This entry gives surface energy and mean nearest-neighbour distance for 11 films with (11-20) faces. The values come from PET-OMAD-S calculations in UPET.

```
crystal	crystal structure	film	surface energy (J/m²)	mean nearest-neighbour distance (Å)
NiS(11-20)	NiAs type	3.4 Å	0.2	2.205
SnPb4Se5(11-20)	R-3m	4.4 Å	0.3	2.796
SiPbC2(11-20)	R3m	6.8 Å	0.4	1.837
AlGa4As5(11-20)	R3m	6.0 Å	0.7	2.445
SrSi2(11-20)	CdI2 type	5.9 Å	0.7	2.689
SiGe2Pb(11-20)	P3m1	8.3 Å	0.7	2.477
Al4GaP5(11-20)	R3m	7.8 Å	1.0	2.331
YZn4Au(11-20)	P6/mmm	4.4 Å	1.1	2.684
ScAlInN3(11-20)	P3m1	6.2 Å	2.1	2.016
VSiC2(11-20)	R3m	6.2 Å	2.3	1.843
MoP(11-20)	WC type	4.9 Å	2.5	2.386
```

Mean nearest-neighbour distance says little about surface energy in this set. No clear pattern shows. For SiPbC2(11-20) and VSiC2(11-20), the mean nearest-neighbour distance is close (1.837 Å, 1.843 Å). The surface energy is 0.4 J/m² for SiPbC2(11-20) and 2.3 J/m² for VSiC2(11-20).